For 15 crystals of two elements, the Debye temperature and Young's modulus were calculated with r2SCAN+D3(BJ). The calculations were performed with the unnamed code, and the results are collected in the table.

<table>
<tr><th>crystal</th><th>elastic Debye temperature (K)</th><th>Young's modulus (GPa)</th></tr>
<tr><td>CdTe (wurtzite)</td><td>156.83</td><td>36</td></tr>
<tr><td>TeSe (C2)</td><td>160.23</td><td>32</td></tr>
<tr><td>CdSe (wurtzite)</td><td>176.39</td><td>40</td></tr>
<tr><td>InSb (zinc blende)</td><td>204.40</td><td>59</td></tr>
<tr><td>CdS (wurtzite)</td><td>211.54</td><td>45</td></tr>
<tr><td>ZrTe2 (Pa-3)</td><td>213.28</td><td>67</td></tr>
<tr><td>PdTe2 (CdI2 type)</td><td>213.91</td><td>74</td></tr>
<tr><td>InAs (zinc blende)</td><td>248.71</td><td>75</td></tr>
<tr><td>ZrSe2 (I4_1/amd)</td><td>280.75</td><td>83</td></tr>
<tr><td>ZrSe2 (P2_1/c)</td><td>282.06</td><td>88</td></tr>
<tr><td>ZrSe2 (Pca2_1)</td><td>291.44</td><td>97</td></tr>
<tr><td>TaAs (I4_1md)</td><td>385.47</td><td>282</td></tr>
<tr><td>TaP (I4_1md)</td><td>460.38</td><td>341</td></tr>
<tr><td>GaN (wurtzite)</td><td>636.54</td><td>289</td></tr>
<tr><td>AlN (wurtzite)</td><td>963.58</td><td>331</td></tr>
</table>

With 963.58 K, AlN has the highest Debye temperature of all crystals in the table, whereas the Debye temperature of CdTe is lowest, at 156.83 K. Where the Young's modulus is higher, the Debye temperature is mostly higher too. This trend is not followed by CdTe and TeSe. For CdTe, the Young's modulus is 36 GPa and the Debye temperature is 156.83 K, while for TeSe they are 32 GPa and 160.23 K. Thus the Young's modulus of CdTe is higher, but its Debye temperature is lower.